**Calculated volume per atom and density of crystals of two elements**

For 7 crystals of two elements, volume per atom and density were computed at the PBE+D4 level using VASP and are summarized in the table. The mean atomic masses listed are formula-based values, not calculation results.

\begin{tabular}{lrrrr}
\hline
crystal & structure & mean atomic mass (u) & volume per atom (Å³) & density (g/cm³) \\
\hline
ZnS & P6\_3mc & 49 & 19.5 & 4.15 \\
BaF2 & fluorite & 58 & 20.3 & 4.77 \\
ZrB & P4/mmm & 51 & 16.8 & 5.05 \\
CoSi2 & fluorite & 38 & 12.4 & 5.12 \\
MnO & rock salt & 35 & 10.6 & 5.54 \\
AgO & CsCl type & 62 & 11.7 & 8.82 \\
HfC & rock salt & 95 & 12.4 & 12.80 \\
\hline
\end{tabular}

Among the listed crystals, volume per atom is largest for BaF2 (20.3 Å³) and smallest for MnO (10.6 Å³). In most cases the density is lower where the volume per atom is larger. HfC deviates from this trend: its volume per atom (12.4 Å³) exceeds that of MnO (10.6 Å³), yet its density (12.80 g/cm³) is higher than that of MnO (5.54 g/cm³). Despite a larger volume per atom, HfC exceeds MnO in density. This follows from its heavier atoms, 95 u on average against 35 u, as density is the ratio of mean atomic mass to volume per atom.